For 19 point defects in crystals that contain tin we tabulate the change in volume per atom and distance to the site's neighbours. These are computed results, obtained with PBEsol using the unnamed code.

```
crystal     crystal structure                      defect  change in volume (%)  mean distance to neighbours (Å)
ZnSnO3                    R-3                      25% Ta                  1.02                             2.02
Cu2ZnSnSe4                I-4                      20% Ir                 −1.62                             2.38
Si4GeSn2C5                 Cm   B-doped, cell of 36 atoms                 −2.24                             1.73
LiPd2Sn               Heusler  Au-doped, cell of 32 atoms                  1.17                             2.76
Ge7SnC4                    Cm                      25% Ga                  9.92                             2.36
AuSn                NiAs type  Re-doped, cell of 32 atoms                 −1.38                             2.72
CuAuSn2                 P-6m2  Pb-doped, cell of 32 atoms                  0.63                             2.92
Ge2Sn3                   R-3m  As-doped, cell of 30 atoms                  0.56                             2.67
Ge5Sn3                     Pm                    16.7% Sb                  1.28                             2.73
CdSnAs2                 I-42d                    12.5% In                  1.14                             2.67
CdSnO3                   Pnma                    4.17% Se                  3.80                             2.46
Sr2SnO4                  Cmce  Pb-doped, cell of 28 atoms                  2.14                             2.15
MgSnAsP            I2_12_12_1  Bi-doped, cell of 32 atoms                  1.14                             2.74
ThCoSn                  P-62m  Al-doped, cell of 27 atoms                 −0.99                             2.99
SiGeSn                   P3m1  Al-doped, cell of 24 atoms                 −1.99                             2.45
Si5Ge7Sn2                 R3m  Al-doped, cell of 42 atoms                  0.10                             2.47
MoSn3O8                  Cmmm                     3.12% P                  2.70                             2.41
SnO2                 P4_2/mnm  Cr-doped, cell of 24 atoms                 −2.89                             1.94
Cu2ZnSnS4               I-42m  Se-doped, cell of 32 atoms                  2.05                             2.64
```

The largest distance to the site's neighbours in the table belongs to Al-doped ThCoSn, at 2.99 Å, and the smallest to B-doped Si4GeSn2C5, at 1.73 Å. Knowing the distance to the site's neighbours of a crystal here tells us little about its change in volume per atom. Compare CdSnO3 with 4.17% Se and Al-doped SiGeSn: their distances to the site's neighbours are almost equal, at 2.46 Å and 2.45 Å, whereas their changes in volume per atom differ markedly, at 3.80 % and −1.99 %. If we separate out the 5 crystals that contain oxygen, their mean distance to the site's neighbours comes to 2.20 Å, compared with 2.59 Å for the rest.